For 6 crystals of space group P3m1, we calculated the density and mean nearest-neighbour distance with r2SCAN, using VASP. The results are collected in the table that follows. Only the mean atomic mass does not come from the calculations, since it is determined by the formula.

```
crystal      density (g/cm³)  mean atomic mass (u)  mean nearest-neighbour distance (Å)
TaAl                    10.0                103.97                                2.851
ZnCd5Se3S3               5.1                 80.04                                2.531
Al3In3Sb4N2              5.2                 78.37                                2.353
NbSiC2                   4.9                 36.25                                1.963
CaCdH2Cl2O2              3.5                 32.18                                1.731
B3AsN2                   4.5                 22.56                                1.636
```

Here the mean atomic mass and the mean nearest-neighbour distance put the crystals in precisely the same order. The mean nearest-neighbour distance ranges from 1.636 Å for B3AsN2 up to 2.851 Å for TaAl.